C-axis thermal expansion coefficient at 300 K, Debye temperature and c-axis Drude plasma energy in crystals of space group P6/mmm, calculated values

The table lists c-axis thermal expansion coefficient at 300 K, Debye temperature and c-axis Drude plasma energy for 9 crystals of space group P6/mmm. All values were calculated with PBEsol in VASP 6.6.1.

| crystal | c-axis thermal expansion coefficient at 300 K (×10⁻⁶/K) | elastic Debye temperature (K) | c-axis Drude plasma energy (eV) |
|---|---|---|---|
| NaHg2 | 80 | 134.44 | 8.0 |
| VB2 | 9 | 1163.50 | 6.7 |
| LaHg2 | 47 | 178.84 | 6.3 |
| CaPt5 | 9 | 295.00 | 5.7 |
| LuB2 | 8 | 631.66 | 5.7 |
| YZn5 | 18 | 374.71 | 5.6 |
| YB2 | 7 | 800.35 | 4.8 |
| YGa2 | 16 | 369.80 | 4.3 |
| Ti | 4 | 475.25 | 3.4 |

C-axis thermal expansion coefficient at 300 K and Debye temperature tend to move in opposite directions. Where the c-axis thermal expansion coefficient at 300 K is larger, the Debye temperature is mostly lower. An example that breaks the trend is VB2, whose c-axis thermal expansion coefficient at 300 K of 9 ×10⁻⁶/K is larger than the 4 ×10⁻⁶/K of Ti, but whose Debye temperature of 1163.50 K is higher than the 475.25 K of Ti. For c-axis thermal expansion coefficient at 300 K, the top value is 80 ×10⁻⁶/K, for NaHg2. The bottom value is 4 ×10⁻⁶/K, for Ti.